Refractive index at 589 nm, formation energy and lattice parameter a of crystals with the rock-salt structure

Listed are 12 crystals with the rock-salt structure with their refractive index at 589 nm, formation energy and lattice parameter a, as calculated with r2SCAN in VASP 6.6.1. Mean atomic masses are taken from the formulas, not from the calculations.

```
crystal,mean atomic mass (u),refractive index at 589 nm,formation energy (eV/atom),a (Å)
ZrN,52.6,0.17,-1.99,4.588
SnTe,123.2,3.02,-0.26,6.376
HgS,116.3,3.85,-0.05,5.529
ZnSe,72.2,3.65,-0.53,5.321
CdS,72.2,3.10,-0.71,5.464
InTe,121.2,4.32,-0.39,6.230
ZnS,48.7,3.24,-0.67,5.064
MgSe,51.6,2.57,-1.46,5.464
CdO,64.2,2.53,-1.26,4.724
PbSe,143.1,5.49,-0.68,6.179
VN,32.5,0.76,-1.18,4.106
MgO,20.2,1.70,-3.04,4.195
```

PbSe has the highest refractive index at 589 nm in the table, 5.49. The lowest refractive index at 589 nm, 0.17, belongs to ZrN. Where the refractive index at 589 nm is higher, the lattice parameter a is mostly larger as well. The trend does not hold for HgS and SnTe. With 3.85 against 3.02, the refractive index at 589 nm of HgS is higher, while its lattice parameter a, 5.529 Å against 6.376 Å, is smaller. ZnS is a further exception: its refractive index at 589 nm is higher than that of MgSe (3.24 against 2.57), yet its lattice parameter a is smaller (5.064 Å against 5.464 Å). The refractive index at 589 nm changes direction along the series ZnS 3.24, CdS 3.10, HgS 3.85.